## Maximum atomic spin moment and maximum gap near the Fermi level across point defects in crystals that contain bromine

The maximum atomic spin moment and maximum gap near the Fermi level of 11 point defects in crystals that contain bromine were calculated with PBE+D3(BJ) in VASP and are gathered in the table that follows.

\begin{tabular}{lrrrr}
\hline
crystal & crystal structure & defect & max. spin moment of an atom (μB) & max. gap near the Fermi level (eV) \\
\hline
VBrCl & Cm & Cl-on-Br antisite, cell of 36 atoms & 2.509 & 1.247 \\
NiBr2 & R-3m & 14.3\% In & 1.312 & 0.768 \\
Te6Br2O11 & Cmcm & S-doped, cell of 38 atoms & 0.436 & 1.850 \\
TiBr4 & C2/c & 4.17\% S & 0.412 & 0.988 \\
MoTe4Br & P-1 & Cl-doped, cell of 24 atoms & 0.323 & 0.220 \\
Ta2Br5Cl3 & Cm & Br vacancy (site 2 of 3), cell of 29 atoms & 0.283 & 0.793 \\
SbSBr & Pnma & S-on-Br antisite, cell of 24 atoms & 0.220 & 1.403 \\
AuBr & P4\_2/ncm & 6.25\% Cd, +1.2\% biaxial strain in the (001) plane & 0.195 & 0.687 \\
CdBr2 & R-3m & Cd vacancy, cell of 35 atoms & 0.172 & 2.730 \\
BeBr2 & Ibam & Br vacancy, cell of 29 atoms & 0.172 & 2.107 \\
Sb4S4I3Br & Pm & As-doped, cell of 24 atoms & 0.157 & 0.931 \\
\hline
\end{tabular}

Across these crystals, knowing the maximum atomic spin moment says little about the maximum gap near the Fermi level. The maximum atomic spin moment ranges from 0.157 μB for As-doped Sb4S4I3Br to 2.509 μB for the Cl-on-Br antisite in VBrCl.